This section reports the mean nearest-neighbour distance and surface energy of 9 films with (100) faces that contain oxygen. The values were calculated with UPET, using PET-MAD-S 1.6.

| crystal | crystal structure | film | mean nearest-neighbour distance (Å) | surface energy (J/m²) |
|---|---|---|---|---|
| Bi2SeO2(100) | I4/mmm | 3.9 Å | 2.268 | 0.428 |
| WSO(100) | Cmmm | 10.4 Å | 2.079 | 0.647 |
| ThSO(100) | P4/nmm | 3.9 Å | 2.469 | 0.672 |
| MgZnO2(100) | Pmn2_1 | 6.5 Å | 1.902 | 1.341 |
| NbAlO4(100) | C2/m | 11.7 Å | 1.860 | 1.564 |
| HfO2(100) | P4_2/mnm | 12.1 Å | 2.021 | 1.564 |
| NbWO4(100) | Cmmm | 7.0 Å | 1.942 | 1.825 |
| IrWO4(100) | Cmmm | 9.9 Å | 1.935 | 2.127 |
| SiO2(100) | Pna2_1 | 10.2 Å | 1.575 | 2.200 |

An inverse relation between mean nearest-neighbour distance and surface energy is observed: a larger mean nearest-neighbour distance mostly goes with a lower surface energy. Compare NbWO4(100) and MgZnO2(100): the mean nearest-neighbour distance is larger for NbWO4(100) (1.942 Å against 1.902 Å), whereas the surface energy of NbWO4(100) is higher (1.825 J/m² against 1.341 J/m²). This does not follow the tendency. IrWO4(100) and NbAlO4(100) likewise depart from the tendency. The mean nearest-neighbour distance of IrWO4(100) is larger (1.935 Å versus 1.860 Å), but its surface energy of 2.127 J/m² is higher than the 1.564 J/m² obtained for NbAlO4(100). For MgZnO2(100) and IrWO4(100), the mean nearest-neighbour distances agree closely (1.902 Å and 1.935 Å), while the surface energy is 1.341 J/m² for the first and 2.127 J/m² for the second. Of the crystals listed, ThSO(100) has the largest mean nearest-neighbour distance, 2.469 Å, and SiO2(100) has the smallest mean nearest-neighbour distance, 1.575 Å.